Each row gives the density, band gap and volume per atom of one of 8 crystals that contain barium, as calculated with PBEsol in Quantum ESPRESSO.

```
crystal       structure  density (g/cm³)  band gap (eV)  volume per atom (Å³)
BaCaBr2F2           R3m            4.055          4.680                25.609
BaS         zinc blende            3.352          2.675                41.959
BaMgTeSe            R3m            5.072          1.522                30.134
BaCuTeF          P4/nmm            6.495          0.815                22.211
Ba2Ga2HgO6         R-3m            6.349          0.621                16.898
BaMg2As2         I4/mmm            4.439          0.390                25.122
BaBiSe2Br          I4mm            5.614          0.000                34.553
BaNi4Si2Pb        P-6m2            7.806          0.000                16.898
```

Density and band gap tend to move in opposite directions in this table. The tendency fails for BaCuTeF and BaMg2As2. Although BaCuTeF has the higher density (6.495 g/cm³ against 4.439 g/cm³), its band gap is larger (0.815 eV against 0.390 eV).